For 10 point defects in crystals that contain aluminium, the table gives the defect formation energy and density of states near the Fermi level that Quantum ESPRESSO 7.5 yields at the PBE level.

```
crystal,crystal structure,defect,defect formation energy (eV),DOS within 0.4 eV of the Fermi level (states/eV per atom)
LaAl3Au,I4mm,"La interstitial, cell of 26 atoms",4.975,0.378
NbAlRu2,Heusler,"Nb vacancy, cell of 31 atoms",4.494,0.454
AlCuPt2,Pmmm,"Al vacancy, +1% biaxial strain in the (100) plane, cell of 31 atoms",3.032,0.327
Al10WMo,P312,"Al vacancy (site 3 of 5), cell of 35 atoms",1.916,0.283
Ti4AlGaC2,P-6m2,"Ti-on-Ga antisite, cell of 32 atoms",1.610,0.538
Al6Co2Ni3Ir,I4/mmm,"Al-on-Ni antisite (14-fold site), cell of 24 atoms",1.351,0.517
Sr5Al9,R-3m,"Al vacancy (3-fold site), cell of 27 atoms",0.868,0.498
BaHfAl4,R3m,"Al-on-Hf antisite, +1% biaxial strain in the (111) plane, cell of 24 atoms",0.272,0.547
AlGaSbP,R3m,"Ga-on-Al antisite, cell of 28 atoms",0.112,0.053
Al7Cu,R-3m,"Al-on-Cu antisite, cell of 32 atoms",0.036,0.356
```

The Al-on-Hf antisite in BaHfAl4 shows the highest density of states near the Fermi level in the table (0.547 states/eV per atom), while the Ga-on-Al antisite in AlGaSbP shows the lowest (0.053 states/eV per atom). The density of states near the Fermi level does not follow the defect formation energy in any clear way here. All defects here carry no charge. Their energies assume that atoms are exchanged with the pure elements.